**Crystals of space group R-3m that contain tellurium: Young's modulus, lattice parameter a and Poisson's ratio**

The table below lists the Young's modulus, lattice parameter a and Poisson's ratio of 7 crystals of space group R-3m that contain tellurium, calculated with optB88-vdW in CP2K 2026.2.

```
crystal   Young's modulus (GPa)   a (Å)  Poisson's ratio
As2Te2Se                  53.62  4.0482             0.24
Sc2Te2Se                  49.98  4.0147             0.24
Bi2Te2Se                  45.21  4.4019             0.25
LaTlTe2                   43.84  4.6692             0.26
KLaTe2                    41.89  4.7010             0.24
CsLaTe2                   39.23  4.7592             0.26
HgPbTe2                   32.56  4.5551             0.37
```

On the whole, the Young's modulus is lower where the lattice parameter a is larger. The tendency does not hold for KLaTe2 and HgPbTe2. The lattice parameter a is 4.7010 Å for KLaTe2 and 4.5551 Å for HgPbTe2, but the Young's modulus of KLaTe2, 41.89 GPa, is higher than the 32.56 GPa of HgPbTe2.